**Crystals that contain gadolinium and their net spin moment per atom and formation energy**

Here are 16 crystals that contain gadolinium. The columns show net spin moment per atom and formation energy. These are calculated values. The method is PBE+U, and the program is VASP. The mean atomic mass comes straight from the chemical formula. It is not part of the calculations.

| crystal | structure | net moment per atom (μB) | mean atomic mass (u) | formation energy (eV/atom) |
|---|---|---|---|---|
| GdTl4Ni | Cmcm | 1.2 | 172 | -0.04 |
| GdRe6Sn6 | P6/mmm | 0.5 | 153 | 0.24 |
| Gd15Al4Ga | R3 | 5.9 | 127 | -0.15 |
| LaGd2Co2 | R-3 | 2.9 | 114 | -0.07 |
| Gd3Ni3Sb4 | Fdd2 | 0.0 | 113 | -0.78 |
| Gd3Pd7BC | P6_3/mmc | 1.8 | 103 | -0.47 |
| Gd4Rh4Si3 | C2/c | 2.6 | 102 | -0.96 |
| GdIn2Rh4Ge4 | I-42m | 0.0 | 99 | -0.58 |
| GdZnGe | P6_3/mmc | 0.0 | 98 | -0.65 |
| GdRh4C | P6/mmm | 1.2 | 97 | -0.25 |
| Gd6Cu16Ge7 | Fm-3m | 1.0 | 85 | -0.34 |
| Gd2Zn2P3 | C2/m | 2.1 | 77 | -0.87 |
| LaGd2Ni13C2 | P6/mmm | 0.7 | 69 | -0.23 |
| GdAgCl4 | Pbcn | 1.2 | 68 | -2.07 |
| Gd2TiZnO6 | P2_1/c | 1.4 | 52 | -3.36 |
| LaGd3B24 | P4/mmm | 0.8 | 31 | -0.45 |

The mean atomic mass and the net spin moment per atom show no clear relation in this table. 3 of the crystals contain germanium. Their mean net spin moment per atom is 0.3 μB. For the others it is 1.7 μB. LaGd2Co2 and Gd3Ni3Sb4 have nearly the same mean atomic mass: 114 u and 113 u. Their net spin moment per atom differs clearly: 2.9 μB and 0.0 μB.